Work function, surface energy and mean nearest-neighbour distance of films with (010) faces

The table lists the work function, surface energy and mean nearest-neighbour distance of 8 films with (010) faces. All values were calculated with PBEsol in the unnamed code.

| crystal | crystal structure | film | work function (eV) | surface energy (J/m²) | mean nearest-neighbour distance (Å) |
|---|---|---|---|---|---|
| AlInBi2(010) | Amm2 | 6.0 Å | 4.34 | 0.304 | 2.890 |
| GaIn3Te4(010) | P-1 | 20.9 Å | 4.11 | 0.365 | 2.961 |
| GaIn2Sb2As(010) | Imm2 | 13.3 Å | 4.47 | 0.466 | 2.620 |
| TiSi(010) | Cmmm | 4.1 Å | 3.74 | 1.278 | 2.605 |
| Al2Cu(010) | Cmcm | 11.7 Å | 4.51 | 1.300 | 2.625 |
| Cd5HgO6(010) | C2/m | 15.0 Å | 4.85 | 1.354 | 2.291 |
| Nb4As3P(010) | Cm | 8.5 Å | 4.48 | 2.659 | 2.507 |
| MnW(010) | Cmm2 | 6.4 Å | 4.87 | 3.200 | 2.502 |

At the top of the range in surface energy stands MnW(010), with 3.200 J/m². At the bottom stands AlInBi2(010), with 0.304 J/m². On the whole, the surface energy is lower in crystals whose mean nearest-neighbour distance is larger. The trend is not without exceptions. One exception is GaIn3Te4(010) compared with AlInBi2(010): GaIn3Te4(010) has the larger mean nearest-neighbour distance of the two (2.961 Å against 2.890 Å), yet its surface energy is higher (0.365 J/m² against 0.304 J/m²). If only the 3 crystals that contain indium are taken, the mean surface energy is 0.378 J/m². For the others, the mean is 1.958 J/m².